The table collects revPBE results from VASP 6.6.1 for the mean nearest-neighbour distance and minimum direct gap of 10 crystals of three elements. We take the mean atomic mass from the formula, so it does not depend on the calculations.

| crystal | mean nearest-neighbour distance (Å) | minimum direct gap (eV) | mean atomic mass (u) |
|---|---|---|---|
| CdPb3S4 (Pmmm) | 2.907 | 0.510 | 108 |
| Al2SbAs (P-4m2) | 2.574 | 0.716 | 63 |
| AgNbO3 (cubic perovskite) | 2.172 | 1.609 | 50 |
| KZnP (P6_3/mmc) | 2.776 | 0.830 | 45 |
| YScN2 (C2/m) | 2.314 | 0.749 | 40 |
| ScNbO4 (P-4m2) | 2.032 | 1.961 | 34 |
| LiNbO3 (cubic perovskite) | 2.149 | 2.472 | 30 |
| GaAl3N4 (Pm-3m) | 2.072 | 1.824 | 26 |
| ScAlN2 (C2/m) | 2.115 | 1.718 | 25 |
| MgSiO3 (R3c) | 1.827 | 4.953 | 20 |

In most cases, the crystal with the larger minimum direct gap has the smaller mean nearest-neighbour distance. Compared with GaAl3N4, LiNbO3 has a larger minimum direct gap (2.472 eV against 1.824 eV) but a larger mean nearest-neighbour distance (2.149 Å against 2.072 Å), contrary to the trend. Separating the 4 crystals that contain oxygen from the rest gives mean values of minimum direct gap of 2.749 eV and 1.058 eV, respectively. Of all crystals listed, MgSiO3 shows the largest minimum direct gap, at 4.953 eV, while CdPb3S4 shows the smallest, at 0.510 eV.